# Table of surface energy, mean nearest-neighbour distance and minimum direct gap for films that contain sodium

None of the values in this table are measured. The surface energy, mean nearest-neighbour distance and minimum direct gap of these 16 films that contain sodium come from PBE calculations carried out in GPAW 26.7.0.

```
crystal           crystal structure    film  surface energy (J/m²)  mean nearest-neighbour distance (Å)  minimum direct gap (eV)
Na2SO4(001)                    Fddd  12.5 Å                   0.29                               1.7466                      4.7
NaAlO2(010)                  Pna2_1   3.5 Å                   1.34                               1.8432                      2.6
CsNa2BO3(100)                  Pmmn  11.7 Å                   0.54                               1.8757                      2.3
Na2TaNbO6(11-20)                R-3   5.5 Å                   0.69                               1.9460                      3.5
KNa2AuO2(001)                  Pnnm   4.0 Å                   0.34                               2.1742                      1.4
NaLiAl2S4(11-20)               P3m1   9.6 Å                   0.04                               2.2989                      2.3
NaF(001)                  rock salt   9.4 Å                   0.27                               2.3407                      5.6
Na3AsS4(001)                P-42_1c   7.2 Å                   0.22                               2.4412                      2.2
Na3Ag2Cl5(100)                 C2/m   5.7 Å                   0.36                               2.5229                      2.3
NaGaSe2(101)                 I4/mcm   9.9 Å                   0.39                               2.5418                      2.0
Na2LiGaAs2(110)                Cmce   9.2 Å                   0.50                               2.6658                      0.9
NaBiS2(100)                    Fdd2  10.2 Å                   0.47                               2.6831                      1.1
NaYS2(11-20)                   R-3m   6.0 Å                   0.91                               2.6885                      1.7
NaZnSb(100)                  P4/nmm   4.5 Å                   0.33                               2.7947                      0.5
Na3P(0001)                 P6_3/mmc   8.8 Å                   0.32                               2.9079                      0.5
NaSrP(10-10)                  P-62m  20.0 Å                   0.68                               2.9750                      0.6
```

As a rule, the crystals with a larger minimum direct gap have a smaller mean nearest-neighbour distance, though the rule is not strict. The tendency does not hold everywhere. Take NaF(001) and CsNa2BO3(100): NaF(001) has the larger minimum direct gap, 5.6 eV against 2.3 eV, but its mean nearest-neighbour distance of 2.3407 Å is larger than the 1.8757 Å of CsNa2BO3(100).